### Crystals that contain cobalt: calculated longitudinal speed of sound, Debye temperature, shear modulus and mean nearest-neighbour distance

This table collects PET-OMat-S results for the longitudinal speed of sound, Debye temperature, shear modulus and mean nearest-neighbour distance of 11 crystals that contain cobalt. I performed the calculations with UPET 0.3.1.

| crystal | structure | longitudinal speed of sound (km/s) | elastic Debye temperature (K) | shear modulus (GPa) | mean nearest-neighbour distance (Å) |
|---|---|---|---|---|---|
| CoPt3Si2Ge2 | Pm | 4.6 | 310.46 | 62.22 | 2.406 |
| ScHfCo2 | P4/mmm | 4.8 | 341.99 | 60.11 | 2.712 |
| HfFeCo3Ni3 | P4mm | 5.2 | 405.06 | 79.06 | 2.487 |
| Ti3AlCoNiRh2 | Amm2 | 5.3 | 304.42 | 34.72 | 2.603 |
| ZrCoSi2 | Pmn2_1 | 6.4 | 461.51 | 67.82 | 2.450 |
| NbCoSi | P-62m | 6.6 | 491.97 | 91.36 | 2.451 |
| VCo2Si2 | I4/mmm | 6.7 | 461.64 | 61.17 | 2.321 |
| Al5Co2Ru3 | C2/m | 6.8 | 544.54 | 106.73 | 2.523 |
| Co2NiRuSi8 | P4/mmm | 6.8 | 462.97 | 55.75 | 2.347 |
| La2AlCoO6 | P4/mmm | 6.9 | 599.74 | 113.03 | 2.058 |
| Fe2Co3NiO8 | R-3m | 7.0 | 588.17 | 82.03 | 1.936 |

In terms of Debye temperature, La2AlCoO6 (599.74 K) and Ti3AlCoNiRh2 (304.42 K) mark the two ends of the set. A higher Debye temperature mostly goes along with a higher longitudinal speed of sound in this set. An exception is found for ScHfCo2 and Ti3AlCoNiRh2: the Debye temperature of ScHfCo2 is higher (341.99 K against 304.42 K), yet its longitudinal speed of sound is lower (4.8 km/s against 5.3 km/s). The calculations say nothing about whether each of these crystals can be produced, and some have so far only been described on paper.